For 10 crystals that contain iron I ran optB86b-vdW calculations in VASP. The table shows the resulting density of states near the Fermi level and net spin moment per atom. For the structures I used PBEsol relaxations done in advance, with a different method from the one used here. The mean atomic mass column comes straight from the chemical formula, not from the calculations.

| crystal | DOS within 0.2 eV of the Fermi level (states/eV per atom) | net moment per atom (μB) | mean atomic mass (u) |
|---|---|---|---|
| Fe3Co3Pb2C2 (Pmmm) | 0.8 | 0.110 | 78.28 |
| AlFeCu3Pd3 (P-4m2) | 0.6 | 0.440 | 74.09 |
| AlFeNi3Pd3 (P-4m2) | 0.8 | 0.620 | 72.27 |
| MnFe5Co2NiPt (Pm) | 1.0 | 1.928 | 70.58 |
| FeCo3 (R-3m) | 1.2 | 1.770 | 58.16 |
| Fe3Si (P6_3/mmc) | 1.2 | 1.151 | 48.91 |
| LaFeO3 (cubic perovskite) | 0.5 | 0.507 | 48.55 |
| FeCo2NiB2 (Fmm2) | 1.0 | 0.625 | 42.34 |
| MnAl2Fe (P4/mmm) | 0.8 | 0.614 | 41.19 |
| Fe2B (I4/mcm) | 0.8 | 1.109 | 40.83 |

The net spin moment per atom and the density of states near the Fermi level follow each other fairly well: a larger net spin moment per atom mostly means a higher density of states near the Fermi level, with some exceptions. One case that doesn't fit is MnFe5Co2NiPt compared with Fe3Si. The net spin moment per atom of MnFe5Co2NiPt is 1.928 μB and that of Fe3Si is 1.151 μB, but the density of states near the Fermi level of MnFe5Co2NiPt (1.0 states/eV per atom) is lower than the 1.2 states/eV per atom of Fe3Si. Likewise, LaFeO3 has a larger net spin moment per atom than Fe3Co3Pb2C2 (0.507 μB compared with 0.110 μB), and still its density of states near the Fermi level is lower, at 0.5 states/eV per atom compared with 0.8 states/eV per atom. The net spin moment per atom ranges from 0.110 μB for Fe3Co3Pb2C2 up to 1.928 μB for MnFe5Co2NiPt.